Results for crystals of space group P4/mmm: densities

For 16 crystals of space group P4/mmm, the densities were calculated with PBE using GPAW, and the results are given below. The mean atomic mass requires no calculation beyond the formula itself.

\begin{tabular}{lrr}
\hline
crystal & mean atomic mass (u) & density (g/cm³) \\
\hline
SrCaF4 & 34 & 3.667 \\
Li3TlTeSe2 & 73 & 4.479 \\
CaCuO2 & 34 & 4.641 \\
SbBrO2 & 58 & 4.696 \\
ScTiN2 & 30 & 4.811 \\
BaCaTi2O6 & 37 & 4.935 \\
NaCuI2 & 85 & 4.962 \\
Mg2ZnSnO4 & 37 & 5.146 \\
SrCuO2 & 46 & 5.560 \\
BaSr2Ti4PbO12 & 45 & 5.988 \\
Sr2TaInO6 & 57 & 6.661 \\
ZrSn2PbO6 & 63 & 7.048 \\
Mn2ZnPd & 70 & 7.970 \\
CeIn5Rh & 117 & 8.118 \\
TaCo2Ag & 102 & 12.332 \\
PdPtW6 & 176 & 18.456 \\
\hline
\end{tabular}

The highest density in the table belongs to PdPtW6 (18.456 g/cm³), the lowest to SrCaF4 (3.667 g/cm³). Where the mean atomic mass is higher, the density is usually higher too.

The tendency does not hold for Li3TlTeSe2 and Mg2ZnSnO4. With 73 u against 37 u, Li3TlTeSe2 leads in mean atomic mass, while its density of 4.479 g/cm³ is lower than the 5.146 g/cm³ of Mg2ZnSnO4. Li3TlTeSe2 is less dense than Mg2ZnSnO4 even though its atoms are heavier. The reason is the volume per atom: 27.0 Å³ for Li3TlTeSe2 against 12.0 Å³ for Mg2ZnSnO4. Density is mean atomic mass divided by volume per atom, so the extra volume outweighs the extra mass. PBE usually gives volumes slightly larger than measured, and so densities slightly too low.